SIESTA calculations with vdW-DF-C09 gave the lattice parameter a, formation energy and density of the 11 crystals of space group R3m that contain phosphorus in the table. Unlike the other columns, the mean atomic mass is fixed by the formula alone.

| crystal | mean atomic mass (u) | a (Å) | formation energy (eV/atom) | density (g/cm³) |
|---|---|---|---|---|
| In7As3P4 | 82.31 | 4.255 | -0.1747 | 5.0 |
| In5As2P3 | 81.69 | 4.248 | -0.1661 | 5.0 |
| GaIn4As3P2 | 81.57 | 4.223 | -0.2028 | 5.1 |
| GaIn3As2P2 | 78.25 | 4.195 | -0.1939 | 5.0 |
| SiPbP2 | 74.31 | 3.762 | 0.1100 | 4.8 |
| BSbAsP | 59.62 | 3.192 | -0.0092 | 5.3 |
| Ga5As2P3 | 59.14 | 3.945 | -0.3453 | 4.5 |
| Al7As3P4 | 38.40 | 3.959 | -0.5439 | 2.9 |
| Al5As2P3 | 37.77 | 3.953 | -0.5394 | 2.9 |
| GaBP2 | 35.62 | 3.538 | -0.1648 | 3.7 |
| Al2PN | 24.74 | 3.476 | -0.7992 | 2.7 |

- The lattice parameter a is largest for In7As3P4 (4.255 Å) and smallest for BSbAsP (3.192 Å).
- A larger lattice parameter a generally goes with a higher mean atomic mass here, though not in every case.
- The tendency fails for Al7As3P4 compared with SiPbP2. Its lattice parameter a is larger (3.959 Å against 3.762 Å), but its mean atomic mass is lower (38.40 u against 74.31 u).
- Likewise, Al5As2P3 has a larger lattice parameter a than BSbAsP (3.953 Å vs. 3.192 Å), while its mean atomic mass is lower (37.77 u vs. 59.62 u).
- Moving down the group, as in Al5As2P3 3.953 Å, Ga5As2P3 3.945 Å, In5As2P3 4.248 Å, the lattice parameter a does not follow a single direction.
- If the table is split, the 4 crystals that contain indium come to a mean lattice parameter a of 4.230 Å, the rest to 3.689 Å.